We calculated the minimum direct gaps for 9 crystals of space group C2/m with optB88-vdW in SIESTA, and the results are listed below. Keep in mind that the structures were first relaxed with PBEsol, and only then were the values calculated with another method. You do not need a calculation for the mean atomic mass: it comes straight from the formula.

```
crystal,mean atomic mass (u),minimum direct gap (eV)
Y2SiGeO7,36,4.5
Hf2N2O,80,2.3
Ga2O3,37,2.2
AlInO3,38,2.2
TiMoN2O2,34,1.6
Sc4AlN5,28,1.4
AlInS3,48,1.1
Si,28,0.6
CdCu2SnO4,53,0.5
```

Knowing the minimum direct gap of a crystal here does not tell you much about its mean atomic mass. The largest minimum direct gap belongs to Y2SiGeO7 (4.5 eV), and the smallest to CdCu2SnO4 (0.5 eV).